# Elastic constant C44 and band gap across a set of crystals with the cubic perovskite structure

Below are the elastic constant C44 and band gap of 6 crystals with the cubic perovskite structure. All values come from calculations with r2SCAN in GPAW 26.7.0.

| crystal | C44 (GPa) | band gap (eV) |
|---|---|---|
| CsCdBr3 | 13 | 1.42 |
| CsCdI3 | 10 | 0.15 |
| CsGeCl3 | 14 | 0.94 |
| BaTiSe3 | 33 | 0.00 |
| CsPbI3 | 4 | 1.68 |
| KPbCl3 | 4 | 2.38 |

- The band gap and the elastic constant C44 tend to move in opposite directions: crystals with a larger band gap mostly show a lower elastic constant C44.
- An exception is CsCdBr3 against CsCdI3: CsCdBr3 has the larger band gap of the two (1.42 eV against 0.15 eV), yet its elastic constant C44 of 13 GPa is higher than that of CsCdI3 (10 GPa).
- The band gap ranges from 0.00 eV for BaTiSe3 to 2.38 eV for KPbCl3.